## Crystals that contain arsenic, shear modulus, density and longitudinal speed of sound

The table below lists 12 crystals that contain arsenic with their shear modulus, density and longitudinal speed of sound. All values were calculated with PET-MAD-S 1.6 in UPET 0.3.1.

| crystal | structure | shear modulus (GPa) | density (g/cm³) | longitudinal speed of sound (km/s) |
|---|---|---|---|---|
| AlB5As2P4 | P3m1 | 103.24 | 3.615 | 8.594 |
| Ga7AsP6 | Cm | 48.01 | 4.319 | 5.686 |
| Al5InAs3P3 | Cm | 39.93 | 3.486 | 5.958 |
| Ga2InAsP2 | Imm2 | 39.84 | 4.746 | 5.069 |
| Al5In2As5P2 | R3m | 36.56 | 4.011 | 5.369 |
| TaAs | P-62m | 31.85 | 10.590 | 3.973 |
| Sr2Ag2BiAs | P-6m2 | 27.12 | 6.780 | 3.461 |
| Al3Ga2In5Sb6As4 | Pm | 25.94 | 5.160 | 4.073 |
| Al3In3Sb4As2 | P3m1 | 24.56 | 4.908 | 4.113 |
| KSn2AsBr2 | P-6m2 | 15.34 | 4.563 | 3.345 |
| Ga2AsCl | Pmn2_1 | 13.04 | 3.887 | 3.485 |
| K4CdAs2 | R-3m | 6.67 | 2.587 | 3.132 |

Crystals with a higher longitudinal speed of sound mostly have a higher shear modulus as well. This does not hold for Al3In3Sb4As2 and TaAs. The longitudinal speed of sound of Al3In3Sb4As2 is higher (4.113 km/s against 3.973 km/s), but its shear modulus of 24.56 GPa is lower than the 31.85 GPa of TaAs. Averaged over the 5 crystals that contain phosphorus, the longitudinal speed of sound is 6.135 km/s. For the remaining crystals the mean is 3.655 km/s.